## Calculated Young's modulus and maximum zone-centre phonon frequency without LO shift of crystals of space group R-3m that contain sulfur

The table below gives the Young's modulus and maximum zone-centre phonon frequency without LO shift of 13 crystals of space group R-3m that contain sulfur, all calculated with MACE-MPA-0 in MACE.

```
crystal      Young's modulus (GPa)  max. phonon at Γ, no LO shift (cm⁻¹)
CsPt2S3                         41                                324.74
Sn7Se5S2                        52                                205.21
Pb7Se5S2                        57                                240.43
AgAsS2                          59                                253.41
NaSbS2                          59                                234.68
Pb5SeS4                         62                                251.30
TiSn3S8                         67                                319.90
LiMnS2                          68                                284.37
Cd7Se5S2                        71                                219.69
Zr2Hf2SnS10                     75                                305.34
Li2Pd3SN8                       81                                520.62
Ge7Se5S2                        84                                217.09
Mg2SeS                         111                                324.38
```

The maximum zone-centre phonon frequency without LO shift is highest for Li2Pd3SN8 and lowest for Sn7Se5S2, the two values being 520.62 cm⁻¹ and 205.21 cm⁻¹. Sorting the crystals by Young's modulus leaves the maximum zone-centre phonon frequency without LO shift without any clear pattern.